Crystals of space group I4mm that contain oxygen: effective electron mass and lattice parameter a

The workflow computed effective electron mass and lattice parameter a for 6 crystals of space group I4mm that contain oxygen. It used PBE as the method and CP2K 2026.2 as the program. The results are collected in the following table. The mean atomic mass is fixed by the composition. The calculations play no part in it.

| crystal | mean atomic mass (u) | electron mass (mₑ) | a (Å) |
|---|---|---|---|
| WGeO5 | 48.1 | 1.1 | 5.095 |
| BaCaHf2O6 | 63.0 | 0.6 | 5.854 |
| NbAlPb2O6 | 63.0 | 0.6 | 5.601 |
| Sr3ZrHfO7 | 53.7 | 0.5 | 4.151 |
| Sr3HfSnO7 | 56.0 | 0.4 | 4.137 |
| YBiTeO2 | 91.5 | 0.2 | 3.989 |

The lattice parameter a ranges from 3.989 Å for YBiTeO2 to 5.854 Å for BaCaHf2O6. The lattice parameter a and the effective electron mass mostly rise together. Where the lattice parameter a is larger, the effective electron mass is usually larger too. The tendency does not hold for every pair. For BaCaHf2O6, the lattice parameter a is larger than for WGeO5 (5.854 Å and 5.095 Å), but the effective electron mass is smaller (0.6 mₑ and 1.1 mₑ).